Each row of the table is one of 11 sheets that contain zirconium, and the columns give the energy above the bulk and mean nearest-neighbour distance. These values were obtained by calculation with SevenNet-l3i5+D3(BJ) in SevenNet.

```
crystal             form  energy above the bulk (J/m²)  mean nearest-neighbour distance (Å)
CeZrS2O2    single layer                          0.31                               2.3581
ZrHfS4          2 layers                          0.40                               2.5475
Zr2BrN2Cl       2 layers                          0.29                               2.3743
ZrSe2       single layer                          0.43                               2.7009
ZrHf3N4Cl4      2 layers                          0.33                               2.3184
ZrNCl       single layer                          0.31                               2.3475
ZrHf3S8     single layer                          0.38                               2.5427
ZrHf2Se6        3 layers                          0.45                               2.6738
ZrHfN2Cl2   single layer                          0.32                               2.3319
ZrHf2S6     single layer                          0.38                               2.5438
Zr2Hf3S10   single layer                          0.38                               2.5466
```

There is a tendency here, though not a strict law. A larger mean nearest-neighbour distance generally goes with a higher energy above the bulk. Zr2BrN2Cl and ZrHf3N4Cl4 run against this tendency. Zr2BrN2Cl has the larger mean nearest-neighbour distance of the two (2.3743 Å and 2.3184 Å), while its energy above the bulk is lower (0.29 J/m² and 0.33 J/m²). For energy above the bulk, the table runs from 0.29 J/m² for Zr2BrN2Cl up to 0.45 J/m² for ZrHf2Se6.